## Calculated minimum direct gaps of crystals that contain hafnium

The table lists the minimum direct gaps of 9 crystals that contain hafnium, calculated with SCAN in VASP. The geometries were taken from an earlier relaxation with r2SCAN. Unlike the other values, the mean atomic mass was not calculated but taken from the formula.

| crystal | structure | mean atomic mass (u) | minimum direct gap (eV) |
|---|---|---|---|
| Zr3HfO8 | Amm2 | 48.3 | 4.76 |
| ZrHfO4 | P2_12_12 | 55.6 | 4.90 |
| Zr2Hf3O10 | I4/mmm | 58.5 | 3.98 |
| Hf3TiO8 | Amm2 | 59.3 | 3.26 |
| Hf3GeO8 | P-4m2 | 61.3 | 1.62 |
| Ba3HfGeO7 | I4mm | 64.6 | 3.24 |
| Hf3SnO8 | Amm2 | 65.2 | 3.64 |
| HfO2 | P4_2/nmc | 70.2 | 5.26 |
| SrHf2PbO6 | P4/mmm | 74.8 | 3.55 |

At the ends of the range of the minimum direct gap stand HfO2 (5.26 eV) and Hf3GeO8 (1.62 eV). The minimum direct gap and the mean atomic mass do not appear to be related in any clear way here.